# Table of minimum direct gap and density for crystals of three elements

The calculations covered 11 crystals of three elements. They were done in GPAW with RPBE. The table records the minimum direct gap and density for each.

| crystal | structure | minimum direct gap (eV) | density (g/cm³) |
|---|---|---|---|
| AlGa2N3 | I-4m2 | 2.031 | 4.8 |
| PbTiO3 | cubic perovskite | 1.706 | 7.8 |
| HfPtSi | half-Heusler | 2.137 | 11.5 |
| CdSiO3 | R-3c | 2.307 | 6.4 |
| Al3As2P | P3m1 | 1.968 | 3.1 |
| TiGeO4 | Cmmm | 1.206 | 4.9 |
| Al2InAs3 | P3m1 | 0.626 | 4.2 |
| NaBiF4 | R-3m | 4.489 | 5.1 |
| HgPbS2 | P-4m2 | 1.110 | 6.0 |
| YInN2 | R-3m | 1.649 | 6.8 |
| B2SbAs | P-4m2 | 0.959 | 5.5 |

Of all the crystals, NaBiF4 reached the largest minimum direct gap: 4.489 eV. Al2InAs3 had the smallest minimum direct gap: 0.626 eV. We looked for a link between minimum direct gap and density. The table showed none that was clear. The mean minimum direct gap was 1.184 eV for the 3 crystals that contain arsenic. It was 2.079 eV for all other crystals.